The table holds calculated Fermi velocity and density of states near the Fermi level. It covers 6 crystals with the rock-salt structure. The calculations used PBE+SOC in VASP 6.6.1. The crystal structures were relaxed beforehand with a different method, PBEsol. Unlike the other columns, the mean atomic mass follows from the formula.

| crystal | mean atomic mass (u) | mean Fermi velocity (×10⁵ m/s) | DOS within 0.2 eV of the Fermi level (states/eV per atom) |
|---|---|---|---|
| TiN | 30.9 | 7.236 | 0.407 |
| ZrN | 52.6 | 10.201 | 0.330 |
| NbN | 53.5 | 8.849 | 0.437 |
| SnC | 65.4 | 6.540 | 0.411 |
| HfN | 96.2 | 10.750 | 0.300 |
| TaN | 97.5 | 10.009 | 0.368 |

The highest density of states near the Fermi level belongs to NbN, at 0.437 states/eV per atom. The lowest density of states near the Fermi level belongs to HfN, at 0.300 states/eV per atom. The density of states near the Fermi level and the Fermi velocity tend to move in opposite directions. A higher density of states near the Fermi level usually comes with a lower Fermi velocity. Compare NbN and TiN. The density of states near the Fermi level of NbN is higher: 0.437 states/eV per atom against 0.407 states/eV per atom. But its Fermi velocity is higher: 8.849 ×10⁵ m/s against 7.236 ×10⁵ m/s. Series: TiN 0.407 states/eV per atom, ZrN 0.330 states/eV per atom, HfN 0.300 states/eV per atom. One element is replaced by the next one down its group. Each time the density of states near the Fermi level drops.